## Density and mean nearest-neighbour distance of crystals that contain gallium

Here are 10 crystals that contain gallium with their density and mean nearest-neighbour distance. The values come from rev-vdW-DF2 calculations run in Quantum ESPRESSO 7.5. Mean atomic mass comes from the formula alone, not from the calculations.

| crystal | mean atomic mass (u) | density (g/cm³) | mean nearest-neighbour distance (Å) |
|---|---|---|---|
| GaH2N (P3m1) | 21.4 | 3.42 | 1.3069 |
| GaB3AsN3 (Cm) | 27.4 | 3.73 | 1.5721 |
| Ga2BN3 (Amm2) | 32.0 | 4.46 | 1.5894 |
| AlGa2B3N6 (P3m1) | 23.6 | 3.91 | 1.7712 |
| Ga3B3P2N4 (P3m1) | 30.0 | 4.13 | 1.8861 |
| Ga2InN3 (P6_3/mcm) | 49.4 | 4.82 | 1.8871 |
| GaP (Fmm2) | 50.3 | 3.50 | 2.2591 |
| GaS (P6_3/mmc) | 50.9 | 3.88 | 2.3495 |
| GaTe (R3m) | 98.7 | 5.31 | 2.5680 |
| GaInGe2Se5 (P3m1) | 80.5 | 5.76 | 2.6898 |

The largest mean nearest-neighbour distance belongs to GaInGe2Se5 (2.6898 Å), the smallest to GaH2N (1.3069 Å). There is a rough trend. A higher mean atomic mass usually comes with a larger mean nearest-neighbour distance. This does not hold for GaB3AsN3 and AlGa2B3N6, though: the mean atomic mass of GaB3AsN3 is higher (27.4 u compared with 23.6 u), yet its mean nearest-neighbour distance is smaller than that of AlGa2B3N6 (1.5721 Å compared with 1.7712 Å).